## Calculated lattice parameter a and net spin moment per atom of crystals of space group P6_222

The table below lists the lattice parameter a and net spin moment per atom of 10 crystals of space group P6_222. All values were calculated with PBE+U in VASP.

| crystal | a (Å) | net moment per atom (μB) |
|---|---|---|
| GdPt2C | 5.322 | 1.773 |
| EuPt2C | 5.490 | 1.749 |
| LiFeGeO4 | 5.565 | 0.238 |
| CrCuGeO4 | 5.566 | 0.429 |
| EuPt2B | 5.628 | 1.756 |
| NaMnAlO4 | 5.941 | 0.429 |
| FeAgGeO4 | 6.009 | 0.238 |
| NaCoGeO4 | 6.015 | 0.190 |
| CrAgGeO4 | 6.324 | 0.429 |
| MnAgGeO4 | 6.345 | 0.190 |

As a general tendency, the net spin moment per atom and the lattice parameter a move in opposite directions: crystals whose net spin moment per atom is larger usually have a smaller lattice parameter a. LiFeGeO4 and NaMnAlO4 are one counterexample. The net spin moment per atom of NaMnAlO4 (0.429 μB) is larger than that of LiFeGeO4 (0.238 μB), but the lattice parameter a of NaMnAlO4 (5.941 Å) is larger than that of LiFeGeO4 (5.565 Å).